We ran PET-OMAD-S calculations in UPET on 12 crystals of three elements and collected their Debye temperature, mean nearest-neighbour distance and longitudinal speed of sound in the table below.

<table>
<tr><th>crystal</th><th>structure</th><th>elastic Debye temperature (K)</th><th>mean nearest-neighbour distance (Å)</th><th>longitudinal speed of sound (km/s)</th></tr>
<tr><td>Si2Ge3Sn</td><td>Pmn2_1</td><td>320.61</td><td>2.4200</td><td>4.9</td></tr>
<tr><td>GeSnO4</td><td>I4_1md</td><td>566.20</td><td>1.9125</td><td>7.0</td></tr>
<tr><td>K4IF3</td><td>Pm-3m</td><td>230.87</td><td>3.0395</td><td>3.7</td></tr>
<tr><td>ScGaNi2</td><td>Heusler</td><td>347.37</td><td>2.5807</td><td>5.2</td></tr>
<tr><td>CoNi3Si8</td><td>Pm-3m</td><td>535.67</td><td>2.3068</td><td>7.2</td></tr>
<tr><td>TaBeSi</td><td>P6_3/mmc</td><td>506.13</td><td>2.2961</td><td>5.9</td></tr>
<tr><td>Mg5TeSe4</td><td>I-4m2</td><td>214.75</td><td>2.5982</td><td>4.2</td></tr>
<tr><td>TiNb2N3</td><td>Cmcm</td><td>694.71</td><td>2.1545</td><td>8.0</td></tr>
<tr><td>RbLaSe2</td><td>R-3m</td><td>195.87</td><td>3.1319</td><td>3.4</td></tr>
<tr><td>Al5InP6</td><td>P31m</td><td>441.49</td><td>2.3791</td><td>6.8</td></tr>
<tr><td>SiPb3S8</td><td>R-3m</td><td>205.38</td><td>2.4710</td><td>3.2</td></tr>
<tr><td>CaClF</td><td>P4/nmm</td><td>400.20</td><td>2.5314</td><td>5.6</td></tr>
</table>

Crystals with a higher Debye temperature tend to have a smaller mean nearest-neighbour distance, though this is a tendency and not a strict rule. An exception to watch for is K4IF3. Its Debye temperature of 230.87 K is above the 205.38 K of SiPb3S8, and still its mean nearest-neighbour distance (3.0395 Å) is larger than that of SiPb3S8 (2.4710 Å). Another case is CaClF against Si2Ge3Sn. With 400.20 K, CaClF has a higher Debye temperature than Si2Ge3Sn with 320.61 K, and still the mean nearest-neighbour distance of CaClF, 2.5314 Å, is larger than that of Si2Ge3Sn, 2.4200 Å. The largest mean nearest-neighbour distance belongs to RbLaSe2, with 3.1319 Å, and the smallest mean nearest-neighbour distance to GeSnO4, with 1.9125 Å.